We report here the band gap and Poisson's ratio of 7 crystals of space group C2/m. Each value comes from a PBE+D3(BJ) calculation run in VASP.

| crystal | band gap (eV) | Poisson's ratio |
|---|---|---|
| As | 0.0 | 0.2908 |
| AsPTe3 | 0.2 | 0.2004 |
| AlCuI4 | 0.4 | 0.2747 |
| CdHgI4 | 1.1 | 0.3211 |
| LiBiI4 | 2.0 | 0.2602 |
| MgCdH4O4 | 2.4 | 0.2505 |
| BiBr3 | 2.7 | 0.2866 |

Comparing the Poisson's ratio with the band gap across the table reveals no consistent pattern. Among these crystals, BiBr3 has the largest band gap (2.7 eV), while As has the smallest (0.0 eV).

With PBE+D3(BJ), calculated band gaps tend to be smaller than the measured values.